The density, lattice parameter a and effective electron mass of crystals of space group Imma

For 10 crystals of space group Imma, the density, lattice parameter a and effective electron mass were calculated with r2SCAN using the unnamed plane-wave code, and the results are collected in the following table.

```
crystal     density (g/cm³)   a (Å)  electron mass (mₑ)
SiO2                    1.8  5.2467                0.63
Y2Cu2SeSO2              5.9  5.4269                0.32
MgGaInO4                5.6  6.0423                0.29
LiPTeO6                 4.2  6.3672                0.51
BaTi2SnO7               5.6  6.9104                0.48
MgZnSiS4                3.1  7.1131                0.47
BaHfSn2O7               7.5  7.1789                0.34
Ta2ZnCdO7               8.0  7.1946                0.34
LiTaTeO6                5.1  7.2103                0.64
ZrPtS4                  5.3  7.2337                0.41
```

Where the effective electron mass is larger, the density is mostly lower. An exception to the tendency is found in BaHfSn2O7 and MgGaInO4, where the effective electron mass is larger for BaHfSn2O7 (0.34 mₑ versus 0.29 mₑ) while the density of BaHfSn2O7 is higher (7.5 g/cm³ versus 5.6 g/cm³).